### Tabulated volume per atom and effective electron mass of crystals of three elements

The table below lists the volume per atom and effective electron mass of 11 crystals of three elements, calculated with LDA in CP2K 2026.2.

```
crystal,volume per atom (Å³),electron mass (mₑ)
Mg3PbO4 (I4mm),16.05,0.756
ZrSi2O6 (C222),16.69,0.574
Al2SeS (P6_3mc),22.39,0.471
MgAs2O6 (C2/m),11.93,0.423
Sc5AlN6 (P31m),12.32,0.401
CaMg2As2 (P-3m1),22.45,0.340
SiPbC2 (P3m1),13.36,0.318
CaMg2Sb2 (P-3m1),27.18,0.272
Mg2PCl (P-6m2),22.54,0.256
Sn2Se3S (P3m1),23.84,0.255
Cd2As3P (C2),23.32,0.220
```

The table shows a tendency for the effective electron mass to be smaller in crystals whose volume per atom is larger. Mg3PbO4 and MgAs2O6 run against this tendency. Mg3PbO4 has the larger volume per atom of the two (16.05 Å³ and 11.93 Å³), while its effective electron mass is larger (0.756 mₑ and 0.423 mₑ). Al2SeS and Mg2PCl differ little in volume per atom (22.39 Å³ and 22.54 Å³) but markedly in effective electron mass (0.471 mₑ and 0.256 mₑ). Among these crystals, CaMg2Sb2 has the largest volume per atom, at 27.18 Å³, and MgAs2O6 the smallest, at 11.93 Å³. Of the crystals in the table, 3 contain oxygen. Their mean volume per atom is 14.89 Å³, against 20.93 Å³ for the others. LDA usually gives volumes slightly smaller than measured, and so densities slightly too high.